**On the band gap and volume per atom of crystals of space group C2/m**

The table lists the band gap and volume per atom of 6 crystals of space group C2/m, calculated with r2SCAN+rVV10 in the unnamed code.

| crystal | band gap (eV) | volume per atom (Å³) |
|---|---|---|
| As2S3 | 0.990 | 21.79 |
| As2Se3 | 0.784 | 24.15 |
| As2Te3 | 0.533 | 29.19 |
| Co3NiSi8 | 0.000 | 12.51 |
| Ta8Nb2B5 | 0.000 | 14.45 |
| TaMo2S6 | 0.000 | 19.01 |

Along As2S3 0.990 eV, As2Se3 0.784 eV, As2Te3 0.533 eV, where a single element moves down its group, the band gap drops at every step. As a tendency, the band gap is larger in those crystals whose volume per atom is larger. Compare As2Te3 and As2S3: the first has the larger volume per atom, 29.19 Å³ against 21.79 Å³, but its band gap is smaller, 0.533 eV against 0.990 eV. The 3 crystals that contain arsenic have a mean band gap of 0.769 eV, the others one of 0.000 eV.